# Mean nearest-neighbour distance and density of crystals of space group Fm-3m

For 10 crystals of space group Fm-3m, mean nearest-neighbour distance and density were calculated with LDA using the unnamed plane-wave code. The results are given below.

| crystal | mean nearest-neighbour distance (Å) | density (g/cm³) |
|---|---|---|
| YNbPb2O6 | 2.17 | 8.154 |
| Ba2TiMoO6 | 2.14 | 6.899 |
| La2MnRuO6 | 2.04 | 7.810 |
| La2AlRuO6 | 2.02 | 7.538 |
| Gd2MnRuO6 | 2.02 | 8.710 |
| MnZn6O8 | 2.00 | 6.517 |
| MnCu6O8 | 1.97 | 6.793 |
| MnNi6O8 | 1.95 | 6.851 |
| CaTiF6 | 1.89 | 2.518 |
| ThB12 | 1.81 | 5.676 |

The data show a tendency for a higher density to go with a larger mean nearest-neighbour distance. The tendency does not hold for Gd2MnRuO6 compared with Ba2TiMoO6. Although the density of Gd2MnRuO6 is higher (8.710 g/cm³ against 6.899 g/cm³), its mean nearest-neighbour distance, 2.02 Å, is smaller than the 2.14 Å of Ba2TiMoO6. Mean nearest-neighbour distance ranges from 1.81 Å for ThB12 to 2.17 Å for YNbPb2O6.